Calculated band gap and ionisation energy for films that contain potassium

Each row of the table is one of 9 films that contain potassium. The columns hold band gap and ionisation energy. These were obtained from calculations with r2SCAN in the unnamed plane-wave code. Structure relaxation was done in a separate step with PBE.

| crystal | crystal structure | film | band gap (eV) | ionisation energy (eV) |
|---|---|---|---|---|
| KSbSe2(001) | P2/c | 6.3 Å | 1.32 | 5.06 |
| KLaHf2O6(100) | Imm2 | 5.9 Å | 3.94 | 5.52 |
| K2Au2GeSe4(010) | Fddd | 7.0 Å | 2.15 | 5.35 |
| K2NaAlAs2(010) | Ibam | 22.7 Å | 1.19 | 2.04 |
| KSbO3(11-20) | R-3 | 5.5 Å | 2.96 | 6.43 |
| K6Au6Ge3Te4Se8(010) | – | 10 Å, Te at the surface | 1.56 | 5.25 |
| K6Au6Ge3Se8S4(010) | – | 10 Å, S at the surface | 1.83 | 5.34 |
| KBrO3(11-20) | R3m | 15.1 Å | 4.56 | 6.69 |
| K2MgMnF6(110) | C2/m | 12.4 Å | 3.08 | 3.96 |

- Of all crystals in the table, KBrO3(11-20) has the highest ionisation energy, with 6.69 eV. K2NaAlAs2(010) has the lowest, with 2.04 eV.
- Sorting by ionisation energy gives a rough picture of the band gap. Crystals with a higher ionisation energy mostly also have a larger band gap.
- The tendency does not hold for every pair. For K6Au6Ge3Se8S4(010), the ionisation energy is higher than for K2MgMnF6(110) (5.34 eV and 3.96 eV), but the band gap is smaller (1.83 eV and 3.08 eV).
- The 3 crystals that contain oxygen have a mean ionisation energy of 6.21 eV. The other crystals have a mean ionisation energy of 4.50 eV.